# Crystals of two elements: density and Poisson's ratio

Listed here are 14 crystals of two elements with their density and Poisson's ratio, all calculated at the revPBE level using SIESTA.

```
crystal    structure  density (g/cm³)  Poisson's ratio
SiC           P6_3mc             3.12             0.16
ZrC        rock salt             6.49             0.20
TiC        rock salt             4.81             0.21
GaAs     zinc blende             4.81             0.22
NbIr3     Cu3Au type            18.27             0.24
AlRu       CsCl type             7.77             0.27
MoSb       CsCl type             9.53             0.28
AlNi       CsCl type             5.77             0.30
FeMo       CsCl type             9.02             0.35
LaHg       CsCl type             9.46             0.35
Pd3Pt     Cu3Au type            13.76             0.37
TaNb            Cmmm            12.29             0.38
CdPd         WC type             9.89             0.38
HgO         wurtzite             9.59             0.47
```

- On the whole, the density is higher where the Poisson's ratio is higher.
- The tendency does not hold for FeMo against NbIr3: the Poisson's ratio is higher for FeMo (0.35 against 0.24), whereas its density is lower (9.02 g/cm³ against 18.27 g/cm³).
- At the top end, HgO reaches a Poisson's ratio of 0.47, and at the bottom end SiC has 0.16.
- The mean Poisson's ratio is 0.19 for the 3 crystals that contain carbon and 0.33 for the others.